# A computational survey of distance to the site's neighbours, maximum atomic spin moment, maximum gap near the Fermi level and change in volume per atom in point defects in crystals that contain hafnium

The table below summarises the distance to the site's neighbours, maximum atomic spin moment, maximum gap near the Fermi level and change in volume per atom of 6 point defects in crystals that contain hafnium. All values were obtained from PBEsol calculations performed in VASP.

```
crystal    crystal structure                      defect  mean distance to neighbours (Å)  max. spin moment of an atom (μB)  max. gap near the Fermi level (eV)  change in volume (%)
HfSiC2                  P3m1  Nb-doped, cell of 48 atoms                            2.038                               0.1                                 0.5                -0.484
Hf2SiGeO8                I-4   V-doped, cell of 24 atoms                            2.098                               1.0                                 1.1                -2.885
HfO2                  Pca2_1                     6.25% N                            2.133                               0.5                                 3.0                 0.682
ZrHf3O8                P-4m2                    8.33% Bi                            2.196                               0.2                                 3.1                 1.706
Zr3HfO8                P-4m2                    8.33% La                            2.357                               0.1                                 4.1                 2.279
HfSiO4              I4_1/amd  Ba-doped, cell of 48 atoms                            2.462                               0.2                                 4.8                 4.202
```

The distance to the site's neighbours and the maximum gap near the Fermi level place the crystals in precisely the same order. Of the crystals considered, Ba-doped HfSiO4 has the largest distance to the site's neighbours, at 2.462 Å, whereas Nb-doped HfSiC2 has the smallest, at 2.038 Å.